## Defect formation energy, maximum shift of a host atom, outward shift of the neighbours and density of states near the Fermi level for a set of titanium vacancies

Unnamed-code calculations with PBE gave the defect formation energy, maximum shift of a host atom, outward shift of the neighbours and density of states near the Fermi level of the 11 titanium vacancies in the table.

| crystal | crystal structure | defect | defect formation energy (eV) | max. shift of a host atom (Å) | mean outward shift of neighbours (Å) | DOS within 0.4 eV of the Fermi level (states/eV per atom) |
|---|---|---|---|---|---|---|
| Ti2C | Fd-3m | Ti vacancy, cell of 23 atoms | 3.828 | 0.069 | 0.07 | 0.718 |
| Ti3CN2 | P-3m1 | Ti vacancy (next to 6 N), cell of 23 atoms | 3.960 | 0.080 | 0.08 | 0.252 |
| Ti2AlC | P6_3/mmc | Ti vacancy, cell of 31 atoms | 5.566 | 0.081 | 0.08 | 0.547 |
| Hf2TiNb3N6 | P3m1 | Ti vacancy, cell of 47 atoms | 3.438 | 0.092 | 0.08 | 0.327 |
| HfTiSi2 | P2_1/m | Ti vacancy, cell of 31 atoms | 3.224 | 0.110 | −0.06 | 0.442 |
| Ti2SiGe | Pmmm | Ti vacancy (site 2 of 2), −1.2% biaxial strain in the (100) plane, cell of 31 atoms | 1.738 | 0.129 | −0.07 | 0.689 |
| TiNbSiGe | Cm | Ti vacancy, cell of 31 atoms | 2.097 | 0.135 | −0.06 | 0.521 |
| TiSi | Cmmm | Ti vacancy, cell of 31 atoms | 0.561 | 0.147 | −0.06 | 0.668 |
| TiSiGe | C2/c | Ti vacancy, cell of 35 atoms | 3.338 | 0.192 | −0.04 | 0.437 |
| TiCoSi | P-62m | Ti vacancy, cell of 26 atoms | 3.094 | 0.392 | −0.03 | 0.740 |
| TiPdGe | P-62m | Ti vacancy, cell of 26 atoms | 2.214 | 0.540 | 0.01 | 0.668 |

The largest maximum shift of a host atom belongs to the Ti vacancy in TiPdGe, at 0.540 Å, and the smallest maximum shift of a host atom to the Ti vacancy in Ti2C, at 0.069 Å. In this table, a larger maximum shift of a host atom usually comes with a lower defect formation energy. The tendency fails for the Ti vacancy in TiSiGe compared with the Ti vacancy in Ti2SiGe. Its maximum shift of a host atom is larger (0.192 Å against 0.129 Å), but its defect formation energy is higher (3.338 eV against 1.738 eV). Averaged over the 3 crystals that contain carbon, the maximum shift of a host atom is 0.077 Å, against 0.217 Å for the rest.

Reference for defect energies: neutral defects, atoms exchanged with the pure elements.